Formation energy, mean nearest-neighbour distance and density for a set of crystals that contain hafnium

The values of formation energy, mean nearest-neighbour distance and density below were calculated, not measured. They cover 16 crystals that contain hafnium and were obtained with PBEsol in GPAW.

| crystal | formation energy (eV/atom) | mean nearest-neighbour distance (Å) | density (g/cm³) |
|---|---|---|---|
| HfW (CsCl type) | 0.2014 | 2.8579 | 16.7 |
| Hf4PtSnC4 (P3m1) | -0.1227 | 2.1950 | 10.4 |
| HfNiSi2Ge2 (C2) | -0.1486 | 2.5857 | 7.9 |
| HfNiPb (half-Heusler) | -0.3948 | 2.6511 | 12.9 |
| HfNiSiGe (P2_1/m) | -0.4612 | 2.4208 | 8.7 |
| HfTi3Si4 (Pmmm) | -0.5744 | 2.6225 | 6.0 |
| HfTiSi2 (Pmc2_1) | -0.8420 | 2.5212 | 7.4 |
| Hf6C5 (C2/m) | -0.9634 | 2.2373 | 12.7 |
| Hf2InN3 (Immm) | -1.0209 | 2.2702 | 11.9 |
| HfGeN2O (Cc) | -1.2631 | 1.8384 | 5.7 |
| ZrHfSi2S2 (Imma) | -1.3028 | 2.5789 | 6.6 |
| HfTi2CN2 (P-3m1) | -1.5823 | 2.1675 | 8.4 |
| NaScHfTiO6 (F-43m) | -2.7449 | 2.0946 | 5.3 |
| CaHf2SnO6 (P4/mmm) | -2.8320 | 2.2098 | 7.4 |
| SrHfTiPbO6 (Pmm2) | -2.8751 | 2.0602 | 7.8 |
| HfTiO4 (P-42_1m) | -3.2771 | 1.9731 | 7.0 |

For the mean nearest-neighbour distance, HfGeN2O marks the low end of the table and HfW the high end. On the whole, the formation energy follows the mean nearest-neighbour distance upward. The tendency does not hold for ZrHfSi2S2 and Hf4PtSnC4. ZrHfSi2S2 has a larger mean nearest-neighbour distance (2.5789 Å vs. 2.1950 Å). Its formation energy is nonetheless lower (-1.3028 eV/atom vs. -0.1227 eV/atom). Hf4PtSnC4 and HfTi2CN2 have nearly the same mean nearest-neighbour distance, 2.1950 Å and 2.1675 Å. Their formation energy differs clearly: -0.1227 eV/atom against -1.5823 eV/atom.